### Calculated defect formation energy, maximum shift of a host atom and outward shift of the neighbours of oxygen vacancies in crystals that contain oxygen

The table lists the defect formation energy, maximum shift of a host atom and outward shift of the neighbours of 13 oxygen vacancies in crystals that contain oxygen. All values were calculated with PBE in VASP.

<table>
<tr><th>crystal</th><th>crystal structure</th><th>defect</th><th>defect formation energy (eV)</th><th>max. shift of a host atom (Å)</th><th>mean outward shift of neighbours (Å)</th></tr>
<tr><td>Mg3ZnO4</td><td>R-3m</td><td>O vacancy (next to 6 Mg), cell of 31 atoms</td><td>6.641</td><td>0.016</td><td>0.015</td></tr>
<tr><td>K3TaNb2O9</td><td>P4mm</td><td>O vacancy (site 5 of 6), cell of 29 atoms</td><td>6.011</td><td>0.119</td><td>0.073</td></tr>
<tr><td>Ta2O5</td><td>Pbam</td><td>O vacancy (site 1 of 3), cell of 27 atoms</td><td>5.928</td><td>0.241</td><td>0.001</td></tr>
<tr><td>Si3SnO8</td><td>Cmmm</td><td>O vacancy (next to 3 Si), cell of 23 atoms</td><td>5.917</td><td>0.155</td><td>0.010</td></tr>
<tr><td>Zr3HfO8</td><td>I-42m</td><td>O vacancy (next to 1 Hf and 1 Zr), cell of 23 atoms</td><td>5.893</td><td>0.240</td><td>-0.082</td></tr>
<tr><td>Si2N2O</td><td>Cmc2_1</td><td>O vacancy, cell of 29 atoms</td><td>5.492</td><td>0.253</td><td>-0.240</td></tr>
<tr><td>CuScO2</td><td>R-3m</td><td>O vacancy, cell of 27 atoms</td><td>5.159</td><td>0.357</td><td>-0.357</td></tr>
<tr><td>Al2GaInO6</td><td>Cm</td><td>O vacancy (next to 2 Al and 1 Ga), cell of 29 atoms</td><td>4.617</td><td>0.428</td><td>-0.016</td></tr>
<tr><td>Zn4S3O</td><td>P-43m</td><td>O vacancy, cell of 31 atoms</td><td>4.060</td><td>0.788</td><td>0.014</td></tr>
<tr><td>Ir3WO8</td><td>Cmmm</td><td>O vacancy (site 3 of 3), cell of 23 atoms</td><td>3.871</td><td>0.128</td><td>-0.103</td></tr>
<tr><td>Li2NbMn3O8</td><td>C2/m</td><td>O vacancy (next to 1 Li and 3 Mn), cell of 27 atoms</td><td>3.081</td><td>0.684</td><td>0.216</td></tr>
<tr><td>ZnBeO2</td><td>P3m1</td><td>O vacancy (next to 1 Be), cell of 35 atoms</td><td>3.016</td><td>0.318</td><td>0.318</td></tr>
<tr><td>HfWO4</td><td>P4/mmm</td><td>O vacancy, cell of 23 atoms</td><td>3.000</td><td>0.551</td><td>-0.132</td></tr>
</table>

Knowing the maximum shift of a host atom does not help to predict the outward shift of the neighbours in this set. Among the crystals, 3 contain zinc. On average, their outward shift of the neighbours is 0.116 Å. The remaining crystals average -0.063 Å. The largest value of the outward shift of the neighbours is 0.318 Å, for the O vacancy in ZnBeO2. The smallest is -0.357 Å, for the O vacancy in CuScO2. Defect energies here are for neutral defects. Atoms come from or go to the pure elements.